The following table gathers 12 crystals that contain calcium, together with their Young's modulus, volume per atom and bulk modulus as calculated at the PET-OMAD-S level in UPET 0.3.1. The column with the mean atomic mass is derived from the formula and does not come from the calculations.

| crystal | mean atomic mass (u) | Young's modulus (GPa) | volume per atom (Å³) | bulk modulus (GPa) |
|---|---|---|---|---|
| CaMgS2 (P4/mmm) | 32.1 | 109 | 20.08 | 67 |
| Ca2CdPd2 (Immm) | 81.1 | 67 | 22.00 | 65 |
| CaPd (CsCl type) | 73.2 | 51 | 20.84 | 60 |
| SrCa3S4 (Pm-3m) | 42.0 | 93 | 23.50 | 57 |
| SrCaCd4P4 (C2/m) | 70.1 | 86 | 22.41 | 56 |
| CaMgSi (P4/nmm) | 30.8 | 90 | 22.71 | 49 |
| CaInGe (P-62m) | 75.8 | 49 | 23.94 | 49 |
| Ca3PbTe4 (Pm-3m) | 104.7 | 58 | 31.85 | 40 |
| SrCa4La3 (Im-3m) | 83.1 | 33 | 39.03 | 22 |
| SrCa2La (P4/mmm) | 76.7 | 33 | 40.85 | 18 |
| Sr6Ca5La3 (Pm) | 81.6 | 19 | 43.26 | 16 |
| NaCaI3 (Pnma) | 88.8 | 12 | 38.03 | 9 |

There is a general tendency in the table for the volume per atom to decrease as the bulk modulus increases. You can see an exception in SrCa2La and NaCaI3: SrCa2La has the higher bulk modulus of the two, 18 GPa compared with 9 GPa, and still its volume per atom (40.85 Å³) is larger than that of NaCaI3 (38.03 Å³). The volume per atom ranges from 20.08 Å³ for CaMgS2 up to 43.26 Å³ for Sr6Ca5La3. Averaged over the 3 crystals that contain lanthanum, the volume per atom comes to 41.05 Å³, compared with 25.04 Å³ for the rest of the table.